## Crystals of space group I2_12_12_1 that contain oxygen: density and lattice parameter a

The following density and lattice parameter a values were obtained from MACE calculations with MACE-MPA-0. The set comprised 8 crystals of space group I2_12_12_1 that contain oxygen. Unlike the other columns, the mean atomic mass came directly from the composition. Calculations of this kind did not show whether all of these crystals could be synthesised, and some were known only as hypothetical structures.

```
crystal   mean atomic mass (u)  density (g/cm³)   a (Å)
MgZnGeO4                    32            4.251  6.7871
MgZnSiO4                    26            3.655  6.5787
LaZrNO2                     55            6.344  5.9016
LaHfNO2                     73            8.633  5.8523
Hf3SnO8                     65            7.612  5.6734
LaTiNO2                     47            6.169  5.6407
InAgSeO                     79            6.103  5.2821
ZnCdSeO                     68            5.818  5.2027
```

As a rule, where the mean atomic mass was higher, the lattice parameter a was smaller. The trend did not hold for LaHfNO2 compared with LaTiNO2. Although LaHfNO2 had the higher mean atomic mass (73 u versus 47 u), its lattice parameter a (5.8523 Å) was larger than that of LaTiNO2 (5.6407 Å). The lattice parameter a ranged from 5.2027 Å for ZnCdSeO to 6.7871 Å for MgZnGeO4. Replacing one element by the next one down its group did not change the lattice parameter a in one direction (LaTiNO2 5.6407 Å, LaZrNO2 5.9016 Å, LaHfNO2 5.8523 Å). A mean lattice parameter a of 6.1895 Å was found for the 3 crystals that contain zinc, compared with 5.6700 Å for the remainder.